### Calculated minimum optical phonon frequency, density and maximum zone-centre phonon frequency without LO shift for crystals of three elements

Listed here are 17 crystals of three elements with their minimum optical phonon frequency, density and maximum zone-centre phonon frequency without LO shift. These are calculated values, obtained with PET-OMAD-S in UPET, not measurements. Unlike the other columns, the mean atomic mass was not calculated but simply taken from the formula.

| crystal | structure | mean atomic mass (u) | min. optical phonon at Γ (cm⁻¹) | density (g/cm³) | max. phonon at Γ, no LO shift (cm⁻¹) |
|---|---|---|---|---|---|
| AgPtMo2 | Pmm2 | 123.71 | 88.96 | 13.49 | 238.1 |
| Zn3Ga2Pt3 | Pmm2 | 115.10 | 45.58 | 13.23 | 228.7 |
| HfMo3N4 | P-3m1 | 65.30 | 103.96 | 10.61 | 598.7 |
| LiHgN | half-Heusler | 73.85 | 157.02 | 9.30 | 287.5 |
| Cd2AgSn | F-43m | 112.85 | 63.28 | 8.85 | 104.8 |
| In4CuAg | I422 | 105.12 | 59.33 | 8.52 | 180.5 |
| NbSiAs | P4/nmm | 65.30 | 115.92 | 6.83 | 409.5 |
| W2Se3O3 | Cmmm | 81.57 | -29.21 | 6.70 | 709.3 |
| In3BN4 | Pm | 51.41 | -443.28 | 6.67 | 993.7 |
| InAlN2 | P4/mmm | 42.45 | -104.04 | 6.59 | 655.5 |
| Ti3InN | Pm-3m | 54.49 | 172.45 | 6.33 | 609.3 |
| Na2Cd3Te4 | P-43m | 99.29 | 35.98 | 4.91 | 226.7 |
| BaSbCl | Cc | 98.18 | 25.17 | 4.54 | 141.1 |
| Sc3Al2N5 | I4/mmm | 25.89 | 142.82 | 4.23 | 777.7 |
| Si6SnC3 | Cm | 32.33 | 90.14 | 3.91 | 913.5 |
| Al6AsN5 | Pm | 25.57 | 113.24 | 3.52 | 749.3 |
| Mg3NF3 | Pm-3m | 20.56 | 189.20 | 3.18 | 590.2 |

As a rule, crystals with a higher mean atomic mass have a lower maximum zone-centre phonon frequency without LO shift, though the tendency is not strict. In3BN4 and Mg3NF3 show an exception. The mean atomic mass is higher for In3BN4 (51.41 u, against 20.56 u for Mg3NF3), yet the maximum zone-centre phonon frequency without LO shift of In3BN4 is higher: 993.7 cm⁻¹ against 590.2 cm⁻¹. The highest maximum zone-centre phonon frequency without LO shift in the table belongs to In3BN4 (993.7 cm⁻¹). The lowest maximum zone-centre phonon frequency without LO shift belongs to Cd2AgSn (104.8 cm⁻¹). The 3 crystals that contain silver have a mean maximum zone-centre phonon frequency without LO shift of 174.5 cm⁻¹. For the others the mean is 563.6 cm⁻¹.

Where the table below lists a negative phonon frequency, read it as an imaginary frequency. The structure in that row is therefore not stable in this form.